A comparison of effective electron mass, Grüneisen parameter and Young's modulus for crystals of three elements

For this report, the effective electron mass, Grüneisen parameter and Young's modulus of 16 crystals of three elements were calculated with PBEsol using VASP 6.6.1, and the results are collected in the following table. Unlike the other columns, the mean atomic mass was not calculated but taken from the formula of each crystal.

| crystal | structure | electron mass (mₑ) | Grüneisen parameter at 300 K | Young's modulus (GPa) | mean atomic mass (u) |
|---|---|---|---|---|---|
| Cd2TeSe | Cm | 0.05 | 0.36 | 38.0 | 108 |
| MgCd2Se3 | P3m1 | 0.09 | 0.37 | 41.4 | 81 |
| MgZnSe2 | P3m1 | 0.13 | 0.55 | 51.5 | 62 |
| Al4P3N | P-43m | 0.22 | 0.57 | 139.5 | 27 |
| Ga2CdSe4 | I-4 | 0.13 | 0.62 | 51.4 | 81 |
| InB3P4 | I-42m | 0.28 | 0.70 | 226.6 | 34 |
| Ga4As3P | P-43m | 0.05 | 0.75 | 113.1 | 67 |
| ZnBeS2 | R3m | 0.40 | 0.86 | 115.0 | 35 |
| Mg3ZnF8 | Immm | 0.54 | 0.96 | 121.9 | 24 |
| RbKTe | half-Heusler | 0.29 | 1.32 | 15.7 | 84 |
| NaScSe2 | R-3m | 0.62 | 1.41 | 73.5 | 56 |
| HfPdSi | half-Heusler | 0.65 | 1.54 | 171.6 | 104 |
| Ba2AsCl | R-3m | 0.43 | 1.57 | 40.9 | 96 |
| Ba2SbCl | R-3m | 0.39 | 1.59 | 32.8 | 108 |
| VFeSb | half-Heusler | 0.51 | 1.65 | 171.8 | 76 |
| InB2N3 | P3m1 | 0.28 | 1.68 | 280.4 | 30 |

Crystals with a larger Grüneisen parameter tend to have a larger effective electron mass as well, although this is a general tendency and not a strict rule. An example that breaks the trend is InB2N3, whose Grüneisen parameter of 1.68 is larger than the 0.96 of Mg3ZnF8, but whose effective electron mass of 0.28 mₑ is smaller than the 0.54 mₑ of Mg3ZnF8. At 1.68, the Grüneisen parameter of InB2N3 is the largest in the table, whereas Cd2TeSe has the smallest Grüneisen parameter, with 0.36. If the table is split into the 3 crystals that contain cadmium and the others, the mean Grüneisen parameter is 0.45 for the first group and 1.17 for the second.